The following 9 crystals that contain nickel were calculated with PBE+U. The program was GPAW. The table shows their net spin moment per atom and band gap. The structures used here come from an earlier relaxation with PBE. The mean atomic mass in the table was not computed. It is fixed by the chemical formula.

```
crystal    structure  net moment per atom (μB)  band gap (eV)  mean atomic mass (u)
Li2ZrNiO4       C2/m                     0.250          3.215                    28
LiNiF4          Cmmm                     0.500          2.248                    24
NiAgF4          Cmmm                     0.167          0.000                    40
La2AlNiO6     P4/mmm                     0.100          0.000                    46
NiCuF4          Cmmm                     0.500          2.591                    33
Ni2TeO        P2_1/m                     0.144          0.000                    65
NaNiO2          C2/m                     0.250          0.414                    28
NiO             R-3m                     0.000          3.221                    37
MgFe4NiO8        R3m                     0.857          1.663                    31
```

The net spin moment per atom reaches its maximum for MgFe4NiO8 and its minimum for NiO. The two values are 0.857 μB and 0.000 μB. The mean atomic mass and the net spin moment per atom tend to move in opposite directions. Where the mean atomic mass is higher, the net spin moment per atom is mostly smaller. Not every pair follows this. NiCuF4 has a mean atomic mass of 33 u, and Li2ZrNiO4 one of 28 u. The net spin moment per atom of NiCuF4 is larger, however, at 0.500 μB compared with 0.250 μB. These calculations cannot tell us whether every crystal listed can be made. Some are known only on paper.